Lattice thermal conductivity at 300 K and density for a set of crystals of space group P4/nmm

The table lists the lattice thermal conductivity at 300 K and density of 7 crystals of space group P4/nmm. All values were calculated with PET-OMAD-S in UPET.

| crystal | lattice thermal conductivity at 300 K (W/(m K)) | density (g/cm³) |
|---|---|---|
| Al2GaN3 | 19.3 | 5.3 |
| NaLiTe | 2.1 | 3.6 |
| KLiTe | 1.9 | 3.3 |
| CsLiTe | 1.0 | 4.4 |
| LiBeP | 10.3 | 2.0 |
| CsNaS | 1.2 | 3.6 |
| CsLiS | 1.9 | 3.8 |

Knowing the density of a crystal here does not help predict its lattice thermal conductivity at 300 K. 3 crystals in the table contain caesium. Their mean lattice thermal conductivity at 300 K is 1.4 W/(m K), against 8.4 W/(m K) for the rest.